### Calculated density of states near the Fermi level and degree of spin polarisation near the Fermi level of crystals of space group P4/mmm that contain oxygen

Calculated values of the density of states near the Fermi level and degree of spin polarisation near the Fermi level are presented for 8 crystals of space group P4/mmm that contain oxygen. The calculations were carried out with SIESTA at the PBE level. The mean atomic mass requires no calculation, as it is fixed by the chemical formula.

```
crystal    DOS within 0.2 eV of the Fermi level (states/eV per atom)  mean atomic mass (u)  degree of spin polarisation (%)
HfRuPb2O6                                                        0.3                    79                            28.69
TiTaPb2O6                                                        0.3                    74                            29.12
Y2MnFeO6                                                         0.3                    38                            44.50
KScFe2O4                                                         0.3                    32                            55.22
LiScFe2O4                                                        0.4                    28                            56.78
SrHfFe2O6                                                        0.5                    47                            59.15
BaHfFe2O6                                                        0.6                    52                            61.00
NaScFe2O4                                                        0.4                    30                            61.87
```

NaScFe2O4 shows the highest degree of spin polarisation near the Fermi level of the set (61.87 %). At the other end lies HfRuPb2O6, with 28.69 %. On the whole, the data show a positive tendency, with a higher degree of spin polarisation near the Fermi level mostly found alongside a higher density of states near the Fermi level. Comparing SrHfFe2O6 with NaScFe2O4 illustrates a departure from the trend. With a density of states near the Fermi level of 0.5 states/eV per atom against 0.4 states/eV per atom, SrHfFe2O6 might be expected to follow the pattern, yet its degree of spin polarisation near the Fermi level of 59.15 % is lower than the 61.87 % found for NaScFe2O4. The mean degree of spin polarisation near the Fermi level is 57.96 % for the 3 crystals that contain scandium and 44.49 % for all others.